This table covers 7 crystals that contain lead. The density of states near the Fermi level, Young's modulus, minimum optical phonon frequency and bulk modulus shown for each were computed with PBE, and the runs were done in CP2K.

| crystal | structure | DOS within 0.2 eV of the Fermi level (states/eV per atom) | Young's modulus (GPa) | min. optical phonon at Γ (cm⁻¹) | bulk modulus (GPa) |
|---|---|---|---|---|---|
| YPbPS | P4/mmm | 0.049 | 106.27 | 61.95 | 70 |
| Si2Ge2PbC | P3m1 | 0.051 | 123.48 | 57.54 | 71 |
| SiGePb2 | R3m | 0.132 | 56.63 | 33.10 | 38 |
| GeSnPb2 | R3m | 0.252 | 32.82 | 24.86 | 33 |
| GeSn3Pb2 | Imm2 | 0.181 | 43.49 | 24.53 | 32 |
| Ge3Sn3Pb4 | Imm2 | 0.200 | 41.13 | 14.55 | 33 |
| LiPbAs | P4_2/mmc | 0.209 | 22.27 | -114.11 | 33 |

The density of states near the Fermi level spans from 0.049 states/eV per atom for YPbPS to 0.252 states/eV per atom for GeSnPb2. In general, crystals with a higher density of states near the Fermi level have a lower Young's modulus, although the relation is only approximate. The trend does not hold for Si2Ge2PbC and YPbPS. With 0.051 states/eV per atom against 0.049 states/eV per atom, Si2Ge2PbC has the higher density of states near the Fermi level, and still its Young's modulus, at 123.48 GPa, is higher than that of YPbPS, at 106.27 GPa. In the phonon table, a negative frequency stands for an imaginary one. Any such entry means the structure is not stable in this form.